**Crystals that contain sulfur: mean nearest-neighbour distance, formation energy and density**

The table below lists the mean nearest-neighbour distance, formation energy and density of 8 crystals that contain sulfur, calculated with PET-OMAD-S in UPET. Mean atomic masses were obtained from the formulas, not from the calculations.

| crystal | structure | mean nearest-neighbour distance (Å) | formation energy (eV/atom) | density (g/cm³) | mean atomic mass (u) |
|---|---|---|---|---|---|
| CuBiS2 | I-42d | 2.3923 | −0.224 | 5.956 | 84.2 |
| GaCdSbS4 | I-4 | 2.3786 | −0.384 | 4.149 | 61.7 |
| Cd2TeS | P3m1 | 2.5975 | −0.461 | 5.455 | 96.1 |
| WSnS4 | Imma | 2.4270 | −0.472 | 5.381 | 71.8 |
| ZnCd3Se2S2 | I4/mmm | 2.6451 | −0.475 | 6.434 | 78.1 |
| Cd2PbSe2S | P-3m1 | 2.8172 | −0.498 | 7.391 | 103.7 |
| InTlS2 | P6_3/mmc | 2.7652 | −0.552 | 6.824 | 95.8 |
| Hf4SiGe3S4 | I-42m | 2.6076 | −1.195 | 9.001 | 90.7 |

Among these crystals, the highest formation energy belongs to CuBiS2, at −0.224 eV/atom, and the lowest to Hf4SiGe3S4, at −1.195 eV/atom. There is a tendency for the density to be lower where the formation energy is higher. This does not hold for CuBiS2 and WSnS4. The formation energy of CuBiS2 is higher (−0.224 eV/atom against −0.472 eV/atom), while its density is higher (5.956 g/cm³ against 5.381 g/cm³).